Here we look at 10 crystals that contain iron. Their net spin moments per atom were calculated with LAK in VASP 6.6.1 and are given in the table. The geometries were not relaxed in this step, but earlier with r2SCAN. We list the mean atomic mass for reference. It is worked out from the formula, not from the calculations.

| crystal | net moment per atom (μB) | mean atomic mass (u) |
|---|---|---|
| InFeO3 (R3c) | 1.0 | 43.7 |
| MnFe2CoNi6Pd6 (I4mm) | 1.2 | 76.0 |
| MnFeO3 (R3c) | 1.7 | 31.8 |
| KHf2FeO6 (Amm2) | 0.5 | 54.8 |
| FeO (rock salt) | 2.0 | 35.9 |
| Fe2PO5 (I4_1/amd) | 0.0 | 27.8 |
| FeSbO2F2 (C2/c) | 0.0 | 41.3 |
| Ba2FePbO6 (Fm-3m) | 0.4 | 63.4 |
| Fe2Sb (P4/nmm) | 1.8 | 77.8 |
| Fe2CoSi (F-43m) | 1.5 | 49.7 |

We see no clear link between the mean atomic mass and the net spin moment per atom among these crystals. If we split the table, the 7 crystals that contain oxygen come to a mean net spin moment per atom of 0.8 μB, compared with 1.5 μB for the others.